## Crystals of space group P2, with calculated transverse speed of sound, Poisson's ratio and Young's modulus

Here you will find 16 crystals of space group P2, each with its transverse speed of sound, Poisson's ratio and Young's modulus. None of these values are measured. They come from MACE-MPA-0 calculations run in MACE.

| crystal | transverse speed of sound (km/s) | Poisson's ratio | Young's modulus (GPa) |
|---|---|---|---|
| Si2GeSn3O12 | 2.162 | 0.246 | 48.6 |
| HfTiMo2O8 | 2.420 | 0.396 | 92.2 |
| HfTi2NbO8 | 2.582 | 0.392 | 98.7 |
| ZnCdW2O8 | 2.299 | 0.349 | 106.3 |
| TaNbBi2O8 | 2.333 | 0.296 | 115.2 |
| HfTi2WO8 | 2.583 | 0.373 | 115.2 |
| YTaNbInO8 | 2.665 | 0.349 | 124.6 |
| LaYTa2O8 | 2.789 | 0.304 | 149.9 |
| ScNb2InO8 | 3.332 | 0.333 | 157.0 |
| LuScTaNbO8 | 2.952 | 0.325 | 160.5 |
| LuTa2AlO8 | 2.768 | 0.344 | 170.6 |
| HfSiGeSnO8 | 3.146 | 0.345 | 188.1 |
| NiCu3Ir4 | 2.386 | 0.332 | 242.2 |
| ZrMoSi4 | 4.421 | 0.264 | 273.4 |
| ZrTiMoSi6 | 4.747 | 0.247 | 285.7 |
| TiTaVSi6 | 4.800 | 0.216 | 336.2 |

Of the crystals listed, TiTaVSi6 has the highest Young's modulus (336.2 GPa) and Si2GeSn3O12 the lowest (48.6 GPa). Across the table, a higher Young's modulus tends to go with a higher transverse speed of sound. NiCu3Ir4 and LaYTa2O8 are an example where the tendency fails: the Young's modulus of NiCu3Ir4 is higher (242.2 GPa against 149.9 GPa), and still its transverse speed of sound, 2.386 km/s, is lower than the 2.789 km/s found for LaYTa2O8. A further exception is TaNbBi2O8. Its Young's modulus is higher than that of HfTi2NbO8 (115.2 GPa against 98.7 GPa), but its transverse speed of sound is lower (2.333 km/s against 2.582 km/s).